Computed gap between filled and empty levels and distance to the site's neighbours across sulfur-doped crystals that contain selenium

Here we collect 14 sulfur-doped crystals that contain selenium and their gap between filled and empty levels and distance to the site's neighbours. Every value was calculated with PBEsol, using GPAW.

| crystal | crystal structure | defect | gap between filled and empty levels (eV) | mean distance to neighbours (Å) |
|---|---|---|---|---|
| Cu2ZnSnSe4 | I-42m | S-doped, cell of 32 atoms | 0.00 | 2.3407 |
| ZrSiSe | P4/nmm | S-doped, cell of 24 atoms | 0.00 | 2.6616 |
| K3BaSe2Cl | P4/mmm | S-doped, cell of 28 atoms | 0.00 | 3.0830 |
| Sc2Ge3Te3Se3 | C2/m | S-doped, cell of 33 atoms | 0.00 | 2.7757 |
| SrLi4Se2I2 | P4/mmm | S-doped, cell of 36 atoms | 0.00 | 3.0339 |
| LiSbSe2 | – | S-doped, sheet, cell of 32 atoms | 0.17 | 2.6962 |
| GeSnTeSe | R3m | S-doped, cell of 28 atoms | 0.30 | 2.5212 |
| Ge2SnTe2Se | P3m1 | S-doped, cell of 24 atoms | 0.31 | 2.8717 |
| ZnCd3Se4 | P-43m | S-doped, cell of 32 atoms | 0.65 | 2.4868 |
| ZnSe2 | Pa-3 | S-doped, cell of 24 atoms | 0.72 | 2.4781 |
| BaGa4Se7 | Pc | S-doped, cell of 24 atoms | 1.53 | 2.3700 |
| Na6ZnSe4 | P6_3mc | S-doped, cell of 44 atoms | 1.67 | 2.3505 |
| Na3AsSe3 | P2_13 | S-doped, cell of 28 atoms | 1.98 | 2.2707 |
| GaSe | – | S-doped, sheet, cell of 36 atoms | 2.10 | 2.3653 |

There is a rough trend that the distance to the site's neighbours is smaller where the gap between filled and empty levels is larger. S-doped Ge2SnTe2Se and S-doped Cu2ZnSnSe4 do not follow this. The gap between filled and empty levels of S-doped Ge2SnTe2Se is larger (0.31 eV versus 0.00 eV), but its distance to the site's neighbours of 2.8717 Å is larger than the 2.3407 Å of S-doped Cu2ZnSnSe4. Looking at the 4 crystals that contain zinc, their distance to the site's neighbours averages 2.4140 Å. The other crystals average 2.6649 Å.